### Computed density, density of states near the Fermi level and lattice parameter a of crystals of the Cu3Au type

This table holds density, density of states near the Fermi level and lattice parameter a of 8 crystals of the Cu3Au type. None of it is measured. I calculated everything with AM05 in Quantum ESPRESSO. I took the mean atomic mass from the formula, not from the calculations.

| crystal | density (g/cm³) | mean atomic mass (u) | DOS within 0.2 eV of the Fermi level (states/eV per atom) | a (Å) |
|---|---|---|---|---|
| AgPt3 | 18.94 | 173 | 0.9 | 3.93 |
| InPt3 | 18.33 | 175 | 0.7 | 3.99 |
| Ni3Pt | 13.35 | 93 | 1.7 | 3.59 |
| Ag3Au | 12.97 | 130 | 0.3 | 4.05 |
| MnNi3 | 9.03 | 58 | 1.3 | 3.49 |
| Zr3Al | 6.14 | 75 | 0.7 | 4.33 |
| Mg3In | 3.49 | 47 | 0.4 | 4.47 |
| Mg3Al | 2.00 | 25 | 0.4 | 4.36 |

The lattice parameter a is largest for Mg3In, with 4.47 Å, and smallest for MnNi3, with 3.49 Å. Crystals with a higher density of states near the Fermi level mostly have a smaller lattice parameter a. Mg3In and Ag3Au go against this. Mg3In has the higher density of states near the Fermi level (0.4 states/eV per atom against 0.3 states/eV per atom), yet its lattice parameter a is larger: 4.47 Å against 4.05 Å. Averaged over the 3 crystals that contain platinum, the lattice parameter a is 3.84 Å. For the others it is 4.14 Å.